The elastic constant C44 and Poisson's ratio of crystals that contain vanadium, as calculated

For 11 crystals that contain vanadium, I calculated the elastic constant C44 and Poisson's ratio with PBEsol in VASP, and the results are in the table below.

| crystal | C44 (GPa) | Poisson's ratio |
|---|---|---|
| VIr (P4/mmm) | 165.8 | 0.307 |
| HfV5N6 (P-6m2) | 172.5 | 0.249 |
| TaNbVC3 (I4mm) | 174.6 | 0.224 |
| TiVSi (P4/nmm) | 80.3 | 0.347 |
| VN (wurtzite) | 38.7 | 0.387 |
| ZrVSi2 (P4/mmm) | 16.7 | 0.369 |
| TaV2W (Heusler) | 47.5 | 0.380 |
| Sr2VGaO6 (Fm-3m) | 114.9 | 0.259 |
| VO (Pm-3m) | 120.3 | 0.259 |
| HfV2CN2 (I4/mmm) | 89.2 | 0.284 |
| HfVN2 (P-6m2) | 129.2 | 0.276 |

On the whole, the elastic constant C44 falls as the Poisson's ratio rises in this table. Against this, VIr has a higher Poisson's ratio than Sr2VGaO6 (0.307 against 0.259), while its elastic constant C44 is higher: 165.8 GPa against 114.9 GPa. Looking at elastic constant C44, TaNbVC3 comes out highest at 174.6 GPa and ZrVSi2 lowest at 16.7 GPa.

Whether all of these crystals can be made is not something these calculations tell us. Some are known only on paper.